For 12 crystals of space group P4/mmm, the density of states near the Fermi level and volume per atom were computed at the r2SCAN level with VASP. The results are collected in the table.

\begin{tabular}{lrr}
\hline
crystal & DOS within 0.2 eV of the Fermi level (states/eV per atom) & volume per atom (Å³) \\
\hline
TiAg3 & 0.8 & 17.1 \\
TiVN2 & 0.6 & 9.1 \\
VPt & 0.6 & 14.0 \\
NiHg & 0.6 & 15.2 \\
NbVC2 & 0.5 & 10.4 \\
GaPt6Pb & 0.5 & 16.1 \\
CsCu4Se3 & 0.4 & 21.1 \\
CdPdO2 & 0.3 & 12.4 \\
ScP2S4Cl & 0.3 & 22.4 \\
LuAl2GaO6 & 0.2 & 9.6 \\
LaMg2TaO6 & 0.2 & 15.4 \\
TaNbGa6 & 0.1 & 15.6 \\
\hline
\end{tabular}

For these crystals, the density of states near the Fermi level cannot be judged from the volume per atom, as no clear trend is seen.